Results for crystals that contain indium: formation energy, Fermi velocity and mean nearest-neighbour distance

Calculations with r2SCAN+rVV10, carried out in VASP, provided the formation energy, Fermi velocity and mean nearest-neighbour distance of the 13 crystals that contain indium given in the table.

| crystal | formation energy (eV/atom) | mean Fermi velocity (×10⁵ m/s) | mean nearest-neighbour distance (Å) |
|---|---|---|---|
| In2SbP (P4mm) | 0.046 | 4.820 | 2.7722 |
| InCu3 (Cu3Au type) | 0.020 | 11.832 | 2.6853 |
| InCuSn (half-Heusler) | -0.026 | 11.668 | 2.7388 |
| In2BiSb (P4mm) | -0.027 | 6.122 | 3.0206 |
| InAu3 (Cu3Au type) | -0.122 | 12.546 | 2.9529 |
| LiInSn (half-Heusler) | -0.147 | 11.518 | 2.7981 |
| AlInAs2 (P4/mmm) | -0.154 | 6.446 | 2.7357 |
| Na2InPb (F-43m) | -0.177 | 6.442 | 3.2632 |
| InAuSn (half-Heusler) | -0.199 | 11.325 | 2.8584 |
| InNiSn (half-Heusler) | -0.227 | 10.200 | 2.6616 |
| InPd3 (Cu3Au type) | -0.475 | 3.727 | 2.8211 |
| LiIn2Pt (Heusler) | -0.594 | 12.068 | 2.8262 |
| GaInO2 (P4mm) | -1.224 | 3.469 | 2.0218 |

The Fermi velocity does not follow the formation energy in any clear way for these crystals. A mean Fermi velocity of 11.178 ×10⁵ m/s is obtained for the 4 crystals that contain tin, compared with 7.497 ×10⁵ m/s for the rest.